This table summarizes formation energy, volume per atom and minimum direct gap of 12 crystals of space group Cc, as computed at the PBE level with CP2K.

| crystal | formation energy (eV/atom) | volume per atom (Å³) | minimum direct gap (eV) |
|---|---|---|---|
| Ga2CdO4 | −1.4888 | 14.1 | 0.8 |
| Au2SnS3 | −0.1552 | 32.9 | 1.0 |
| AlCuSeS | −0.7272 | 20.5 | 1.1 |
| Au2SiS3 | −0.3153 | 26.8 | 1.4 |
| AlAgSeS | −0.7054 | 23.4 | 1.4 |
| NbSbO5 | −1.7839 | 12.5 | 1.9 |
| AlAuSeS | −0.6126 | 23.9 | 1.9 |
| BiPO5 | −1.3632 | 14.7 | 2.1 |
| HfAu2S3 | −0.6960 | 27.7 | 2.1 |
| TiSiN2O | −1.6966 | 14.4 | 2.4 |
| ZrSiN2O | −1.8291 | 15.7 | 3.3 |
| Ga2PbO4 | −1.6006 | 16.0 | 3.5 |

The data show a tendency for volume per atom to be larger where formation energy is higher. An exception is Ga2CdO4, whose formation energy of −1.4888 eV/atom exceeds that of ZrSiN2O (−1.8291 eV/atom), yet whose volume per atom (14.1 Å³) is smaller than that of ZrSiN2O (15.7 Å³). Among all entries, Au2SnS3 has the largest volume per atom at 32.9 Å³, while NbSbO5 has the smallest at 12.5 Å³. Replacing one element by its heavier group neighbour raises volume per atom each time: AlCuSeS 20.5 Å³, AlAgSeS 23.4 Å³, AlAuSeS 23.9 Å³. The 4 crystals that contain gold have a mean volume per atom of 27.8 Å³, the others 16.4 Å³.

As PBE usually overestimates volumes slightly, the densities obtained are slightly too low.